Computed volume per atom and density for crystals of space group P-6m2

Below: volume per atom and density for 10 crystals of space group P-6m2, as calculated with PBE in VASP 6.6.1. The mean atomic mass was added from the formula and did not come from the calculations.

| crystal | mean atomic mass (u) | volume per atom (Å³) | density (g/cm³) |
|---|---|---|---|
| Dy2BiP3 | 104 | 22.6 | 7.68 |
| Al4GaRu2 | 54 | 16.2 | 5.57 |
| Mg5ZrN2 | 30 | 17.1 | 2.92 |
| ScWF | 83 | 17.0 | 8.06 |
| Be7Te | 24 | 11.5 | 3.45 |
| Al | 27 | 16.6 | 2.70 |
| ScAl3F | 29 | 29.7 | 1.62 |
| Ge | 73 | 23.9 | 5.05 |
| Hf3S5 | 87 | 22.1 | 6.52 |
| MgSnN | 52 | 17.5 | 4.96 |

Of the crystals in the table, ScWF had the highest density (8.06 g/cm³) and ScAl3F the lowest density (1.62 g/cm³). In most cases, a crystal with a higher mean atomic mass also showed a higher density. ScAl3F and Be7Te were one exception. Although ScAl3F had the higher mean atomic mass (29 u, against 24 u for Be7Te), its density of 1.62 g/cm³ was lower than the 3.45 g/cm³ of Be7Te. Why ScAl3F was less dense than Be7Te despite heavier atoms: each atom took up more room (29.7 Å³ against 11.5 Å³). With density equal to mean atomic mass over volume per atom, this was the full explanation.

Compared with measurement, PBE usually gives slightly larger volumes and thus slightly smaller densities.